# Volume per atom and formation energy for a set of crystals of space group P4/nmm

For 12 crystals of space group P4/nmm, the volume per atom and formation energy were calculated in the unnamed code at the PBEsol level and are listed below. As a caveat, a calculation of this type cannot confirm that all of these crystals can be made. Some are known only on paper.

| crystal | volume per atom (Å³) | formation energy (eV/atom) |
|---|---|---|
| LaOF | 15.72 | −3.8890 |
| LaFeAsO | 16.67 | −1.8559 |
| LuS2 | 18.01 | −1.7025 |
| SmCoBiF | 18.71 | −1.4854 |
| CsNaSe | 36.72 | −0.8060 |
| BaMgGe | 27.75 | −0.5821 |
| CuBiTeO | 19.02 | −0.5799 |
| Pb2TeSe | 30.99 | −0.4345 |
| LiAlGe | 17.96 | −0.2436 |
| MgMnGe | 15.74 | −0.2139 |
| GeTe | 25.73 | −0.0895 |
| CoCu4Ag2Rh | 12.92 | 0.2267 |

At the top of the volume per atom range sits CsNaSe with 36.72 Å³. At the bottom is CoCu4Ag2Rh with 12.92 Å³. Sorting by volume per atom does not bring the formation energies into any recognisable pattern.